The table lists the density and volume per atom of 9 crystals that contain nickel, calculated with MACE-MPA-0 in MACE. The mean atomic mass listed in the table follows from the formula of each crystal rather than from the computed results.

```
crystal          structure  density (g/cm³)  mean atomic mass (u)  volume per atom (Å³)
Mg4CoNiIr10B4         P4/m            14.10                   109                12.841
TiNiSi4               P2/c             4.55                    36                13.303
CoNi2Pt2Si4           P3m1             8.74                    75                14.337
Nb3Co5Ni3               Cm             8.97                    68                12.615
LuNi2          cubic Laves            10.93                    97                14.805
NiRhAs              P4/nmm             9.79                    79                13.373
Ni5Pd2Pt              Cmmm            11.41                    88                12.760
HfAlNi2            Heusler             9.52                    81                14.079
CoNiPd2             P4/mmm            10.25                    83                13.385
```

The mean atomic mass and the density largely increase together: the higher the density, the higher the mean atomic mass in most cases. An exception to this tendency is Nb3Co5Ni3: its density is higher than that of CoNi2Pt2Si4 (8.97 g/cm³ against 8.74 g/cm³), yet its mean atomic mass is lower (68 u against 75 u).

In this workflow, density is taken as mean atomic mass over volume per atom. A factor of 1.6605 converts u per Å³ into g/cm³. Among the listed crystals, the density of Mg4CoNiIr10B4 is highest and that of TiNiSi4 is lowest, with 14.10 g/cm³ and 4.55 g/cm³ respectively.